The table below gives density, mean nearest-neighbour distance and formation energy for 12 crystals of space group C2/m, calculated with r2SCAN using VASP 6.6.1. Some of the crystals listed exist only on paper. Calculations like these do not show which of them can be made.

```
crystal     density (g/cm³)  mean nearest-neighbour distance (Å)  formation energy (eV/atom)
Sc2Sn2O7              4.579                                 1.97                     -2.6318
NaTi2BiO6             4.603                                 1.94                     -2.6163
Na5ReO6               4.655                                 2.07                     -1.9140
Ge4SeS3               4.783                                 2.71                     -0.1397
YSc2N3                4.859                                 2.28                     -2.1005
CoNi4Si10             4.977                                 2.30                     -0.3899
Al6CuRu2              5.723                                 2.57                     -0.5324
TiPtSn2Se8            6.068                                 2.56                     -0.6073
V3IrO8                6.535                                 1.91                     -2.2271
HfNb4N5               9.386                                 2.18                     -1.3606
Hf3Ti2WN6            11.650                                 2.17                     -1.6385
Ta2Mo3               13.057                                 2.71                     -0.1053
```

Ta2Mo3 has the highest formation energy in the table, at -0.1053 eV/atom. The lowest formation energy belongs to Sc2Sn2O7, at -2.6318 eV/atom. Across the table, a higher formation energy tends to go with a larger mean nearest-neighbour distance.

V3IrO8 and Sc2Sn2O7 go against this tendency. V3IrO8 has the higher formation energy of the two (-2.2271 eV/atom against -2.6318 eV/atom), yet its mean nearest-neighbour distance (1.91 Å) is smaller than that of Sc2Sn2O7 (1.97 Å). Hf3Ti2WN6 and YSc2N3 also go against the tendency. The formation energy of Hf3Ti2WN6 is -1.6385 eV/atom and that of YSc2N3 is -2.1005 eV/atom, while their mean nearest-neighbour distances are 2.17 Å and 2.28 Å, so the mean nearest-neighbour distance of Hf3Ti2WN6 is smaller.